SevenNet 0.13.0 calculations with SevenNet-0 gave the mean nearest-neighbour distance and surface energy of the 15 films that contain oxygen in the table.

<table>
<tr><th>crystal</th><th>crystal structure</th><th>film</th><th>mean nearest-neighbour distance (Å)</th><th>surface energy (J/m²)</th></tr>
<tr><td>KLaTiO4(100)</td><td>P4/nmm</td><td>5.7 Å</td><td>2.10</td><td>0.8</td></tr>
<tr><td>SiO2(001)</td><td>P4_12_12</td><td>5.3 Å</td><td>1.58</td><td>1.9</td></tr>
<tr><td>ZnWO4(001)</td><td>P2/c</td><td>5.0 Å</td><td>1.83</td><td>0.7</td></tr>
<tr><td>IrO2(100)</td><td>rutile</td><td>6.8 Å</td><td>1.94</td><td>1.1</td></tr>
<tr><td>Ga2O3(100)</td><td>C2/m</td><td>6.1 Å</td><td>1.89</td><td>0.4</td></tr>
<tr><td>ScInO3(100)</td><td>C2/m</td><td>11.6 Å</td><td>2.07</td><td>0.8</td></tr>
<tr><td>Ba2CuP2O8(001)</td><td>C2/m</td><td>19.8 Å</td><td>1.75</td><td>0.3</td></tr>
<tr><td>PtO2(001)</td><td>Pnnm</td><td>6.3 Å</td><td>1.94</td><td>1.4</td></tr>
<tr><td>GaCuO2(10-10)</td><td>P6_3/mmc</td><td>10.5 Å</td><td>1.89</td><td>0.6</td></tr>
<tr><td>HfGeO4(100)</td><td>I-4m2</td><td>7.7 Å</td><td>1.89</td><td>0.7</td></tr>
<tr><td>SrCu2O3(100)</td><td>Pmmn</td><td>8.0 Å</td><td>2.01</td><td>0.7</td></tr>
<tr><td>Ta2O5(010)</td><td>Cmmm</td><td>19.7 Å</td><td>1.95</td><td>0.6</td></tr>
<tr><td>Hf3SnO8(001)</td><td>Immm</td><td>10.2 Å</td><td>2.03</td><td>1.2</td></tr>
<tr><td>GeO2(100)</td><td>rutile</td><td>6.7 Å</td><td>1.87</td><td>0.8</td></tr>
<tr><td>Sr2CuO3(100)</td><td>Immm</td><td>3.6 Å</td><td>2.10</td><td>0.7</td></tr>
</table>

SiO2(001) has the highest surface energy in the table (1.9 J/m²), and Ba2CuP2O8(001) has the lowest surface energy (0.3 J/m²). No pattern connecting surface energy and mean nearest-neighbour distance emerges from this table. Averaged over the 4 crystals that contain copper, the surface energy is 0.6 J/m², against 0.9 J/m² for the rest.